**Crystals that contain sulfur: computed Poisson's ratio, shear modulus and mean nearest-neighbour distance**

The table lists Poisson's ratio, shear modulus and mean nearest-neighbour distance for 7 crystals that contain sulfur, calculated at the r2SCAN+D3(BJ) level with VASP.

```
crystal  structure  Poisson's ratio  shear modulus (GPa)  mean nearest-neighbour distance (Å)
HfPtS4        P3m1             0.25                 27.3                               2.4587
GaIn3S4         Cm             0.27                 18.0                               2.4455
HfSeS         P3m1             0.22                 25.9                               2.5879
CSO            R3m             0.26                  4.4                               1.2954
ZrSi3S8      P-3m1             0.24                 27.2                               2.3511
RuS2          Pa-3             0.21                135.6                               2.2309
Ga3InS4         Cm             0.27                 20.8                               2.3516
```

The mean nearest-neighbour distance ranges from 1.2954 Å for CSO to 2.5879 Å for HfSeS. Knowing the shear modulus of a crystal here says little about its mean nearest-neighbour distance.